## Values of lattice parameter a, minimum optical phonon frequency and maximum zone-centre phonon frequency without LO shift in crystals of space group I4/mcm that contain cobalt

The table below lists the lattice parameter a, minimum optical phonon frequency and maximum zone-centre phonon frequency without LO shift of 7 crystals of space group I4/mcm that contain cobalt, all calculated with PET-OMat-S in UPET 0.3.1.

```
crystal	a (Å)	min. optical phonon at Γ (cm⁻¹)	max. phonon at Γ, no LO shift (cm⁻¹)
Co2Ni	5.5081	54	407.1
MnCo2	5.5964	50	332.6
Co2Cu	5.6025	-43	397.6
Co2Rh	5.6540	-61	327.6
Co2Ag	5.8425	-90	298.3
CoMo2	5.9339	151	341.2
CoSn2	6.3839	96	214.3
```

The lattice parameter a is largest for CoSn2 (6.3839 Å) and smallest for Co2Ni (5.5081 Å). On the whole, the lattice parameter a falls as the maximum zone-centre phonon frequency without LO shift rises. The trend does not hold for CoMo2 and Co2Rh. Although the maximum zone-centre phonon frequency without LO shift of CoMo2 is higher (341.2 cm⁻¹ versus 327.6 cm⁻¹), its lattice parameter a (5.9339 Å) is larger than that of Co2Rh (5.6540 Å). The phonon frequencies in the table follow the usual convention, with imaginary frequencies given a negative sign. A structure with such a frequency is not stable in this form.